A comparison of formation energy, density of states near the Fermi level and Fermi velocity across crystals that contain aluminium

This table summarizes calculated values of formation energy, density of states near the Fermi level and Fermi velocity for 9 crystals that contain aluminium. Each value comes from PBEsol, as implemented in CP2K.

| crystal | formation energy (eV/atom) | DOS within 0.2 eV of the Fermi level (states/eV per atom) | mean Fermi velocity (×10⁵ m/s) |
|---|---|---|---|
| NbAlRh2 (P4/mmm) | −0.712 | 0.5 | 5.92 |
| Al2NiRu (Heusler) | −0.653 | 0.4 | 4.43 |
| TiAl3 (Cu3Au type) | −0.381 | 0.6 | 5.29 |
| AlAs (rock salt) | −0.226 | 0.4 | 7.68 |
| TiAl2 (Immm) | −0.189 | 1.0 | 3.27 |
| AlCoTeSe (P3m1) | −0.101 | 0.7 | 4.25 |
| Al2Cu (Immm) | −0.073 | 0.3 | 11.01 |
| AlAg (CsCl type) | 0.003 | 0.4 | 8.90 |
| AlAgRe2 (P4/mmm) | 0.569 | 0.8 | 4.37 |

The density of states near the Fermi level does not follow the formation energy in any recognizable way across these crystals. In terms of formation energy, the table spans from NbAlRh2, at −0.712 eV/atom, up to AlAgRe2, at 0.569 eV/atom.